The table lists the surface energy and mean nearest-neighbour distance of 10 films with (010) faces. All values were calculated with LDA in VASP.

| crystal | crystal structure | film | surface energy (J/m²) | mean nearest-neighbour distance (Å) |
|---|---|---|---|---|
| TiTaAl4(010) | Amm2 | 7.7 Å | 2.02 | 2.7102 |
| GaIn2AsP2(010) | Imm2 | 18.3 Å | 0.81 | 2.4171 |
| CsPbBr3(010) | Pnma | 9.0 Å | 0.26 | 2.9316 |
| CdNiPt2(010) | C2/m | 6.9 Å | 2.07 | 2.5511 |
| Li2CuO2(010) | Immm | 7.2 Å | 0.77 | 1.8730 |
| Li2TaNbN4(010) | C2/m | 4.6 Å | 2.80 | 2.0115 |
| TiGe2(010) | Fddd | 10.7 Å | 1.65 | 2.5781 |
| GaB2AsN2(010) | Cm | 4.5 Å | 0.99 | 1.6506 |
| Ti3AlCu2(010) | Pmmn | 12.5 Å | 2.32 | 2.5433 |
| PdPTe(010) | Cm | 7.3 Å | 0.83 | 2.3650 |

There is no clear trend between the surface energy and the mean nearest-neighbour distance among these crystals. In this table, the mean nearest-neighbour distance of CsPbBr3(010) is the largest, at 2.9316 Å. That of GaB2AsN2(010) is the smallest, at 1.6506 Å.